**Table of density and mean nearest-neighbour distance for crystals that contain silicon**

For 10 crystals that contain silicon, the density and mean nearest-neighbour distance were calculated with PBEsol, using Quantum ESPRESSO, and are listed below. The column of mean atomic mass is derived from the formula alone.

```
crystal,structure,density (g/cm³),mean nearest-neighbour distance (Å),mean atomic mass (u)
ReSi,P2_13,13.218,2.394,107.1
SiGe5,I-4m2,4.865,2.429,65.2
BaSi2,CdI2 type,4.373,2.697,64.5
SiGe4,Imma,4.777,2.424,63.7
SiGe2,fluorite,5.034,2.648,57.8
VCo3Si3Ge,R3,6.884,2.301,48.1
Si3Ge,R3m,3.159,2.361,39.2
TaV2Si3C6,P3m1,5.437,1.917,36.6
AlSiP,P3m1,2.335,2.333,28.7
ZrSi5C6,P3m1,3.743,1.910,25.3
```

In most cases, a larger mean nearest-neighbour distance goes with a higher mean atomic mass. The tendency does not hold for SiGe2 compared with ReSi. Although the mean nearest-neighbour distance of SiGe2 is larger, at 2.648 Å against 2.394 Å, its mean atomic mass of 57.8 u is lower than the 107.1 u of ReSi. The mean nearest-neighbour distance ranges from 1.910 Å for ZrSi5C6 to 2.697 Å for BaSi2. A similar mean nearest-neighbour distance does not imply a similar mean atomic mass: ReSi has 2.394 Å and 107.1 u, SiGe4 has 2.424 Å and 63.7 u.